**Point defects in crystals that contain zinc: distance to the site's neighbours, change in volume per atom and gap between filled and empty levels**

In this exercise we examine 6 point defects in crystals that contain zinc. The table reports their distance to the site's neighbours, change in volume per atom and gap between filled and empty levels, each calculated with PBEsol as implemented in the unnamed code.

\begin{tabular}{lrrrrr}
\hline
crystal & crystal structure & defect & mean distance to neighbours (Å) & change in volume (\%) & gap between filled and empty levels (eV) \\
\hline
ZnAg2GeSe4 & I-4 & B-doped, cell of 40 atoms & 2.08 & -2.875 & 0.00 \\
ZnSnO3 & R-3 & Ta-doped, cell of 40 atoms & 2.01 & 0.833 & 0.00 \\
ZnGeN2 & Pna2\_1 & Ag-doped, cell of 32 atoms & 2.20 & 1.621 & 0.00 \\
ZnO & zinc blende & 12.5\% Pb & 2.25 & 8.014 & 0.70 \\
ZnS & P6\_3mc & 6.25\% Sn & 2.67 & 3.318 & 0.72 \\
ZnSiP2 & I-42d & 10\% Sn & 2.48 & 1.756 & 1.19 \\
\hline
\end{tabular}

On the whole, crystals with a larger distance to the site's neighbours also have a larger gap between filled and empty levels. The tendency does not hold in every case. Compare ZnS with 6.25% Sn and ZnSiP2 with 10% Sn: the former has the larger distance to the site's neighbours (2.67 Å against 2.48 Å), but its gap between filled and empty levels is smaller (0.72 eV against 1.19 eV).